### Maximum atomic spin moments of crystals of space group Im-3m

Listed below are the maximum atomic spin moments of 15 crystals of space group Im-3m, as calculated with r2SCAN in VASP. The structures used here come from an earlier relaxation with PBE+U. No calculation is involved in the mean atomic mass. It is fixed by the formula.

| crystal | max. spin moment of an atom (μB) | mean atomic mass (u) |
|---|---|---|
| NaSr4V3O12 | 0.00 | 36 |
| Ni3SbF12 | 1.58 | 33 |
| Ni3NF12 | 1.51 | 26 |
| Cs4MgCo3F12 | 2.78 | 48 |
| Ni3AsF12 | 1.58 | 30 |
| Co3BiF12 | 3.23 | 38 |
| Mn3PF12 | 4.38 | 26 |
| Rb4MgMn3F12 | 4.62 | 38 |
| Ni3PF12 | 1.59 | 27 |
| K4Mn3ZnF12 | 4.61 | 31 |
| Cs4Co3NiF12 | 2.76 | 50 |
| Fe3BiF12 | 4.30 | 38 |
| Fe3SbF12 | 4.29 | 32 |
| Ni3BiF12 | 1.88 | 38 |
| Ba4Mn3MoO12 | 3.55 | 50 |

Rb4MgMn3F12 has the largest maximum atomic spin moment of all entries (4.62 μB), while NaSr4V3O12 has the smallest (0.00 μB). In this table, the mean atomic mass and the maximum atomic spin moment show no clear relation.